## Results for crystals of three elements: formation energy, longitudinal speed of sound and Debye temperature

For 10 crystals of three elements, formation energy, longitudinal speed of sound and Debye temperature were calculated with PET-MAD-S 1.6 using UPET 0.3.1. The results are given below.

```
crystal,formation energy (eV/atom),longitudinal speed of sound (km/s),elastic Debye temperature (K)
RbTe2Se6 (R-3m),-0.0804,2.6,104
Cs3RbI4 (Im-3m),-1.8875,2.3,124
SrLaBi (Imm2),-0.8355,3.2,186
ZrHfRe4 (P6_3mc),-0.4246,3.6,206
Ga2In3As5 (Imm2),-0.3915,4.2,265
Ba3SrSi8 (R32),-0.4320,4.9,316
Ta2AsP (P-6m2),-0.8239,5.1,387
ScTaH2 (Pmmm),-0.3077,5.0,417
OsSbP (Pmn2_1),-0.2758,5.4,419
VMoC2 (R-3m),-0.2397,7.9,694
```

The data show a tendency for longitudinal speed of sound to increase with Debye temperature: entries with a higher Debye temperature mostly have a higher longitudinal speed of sound. Compared with RbTe2Se6, Cs3RbI4 has a higher Debye temperature (124 K against 104 K) but a lower longitudinal speed of sound (2.3 km/s against 2.6 km/s), contrary to the tendency. VMoC2 has the highest Debye temperature, at 694 K. RbTe2Se6 has the lowest, at 104 K.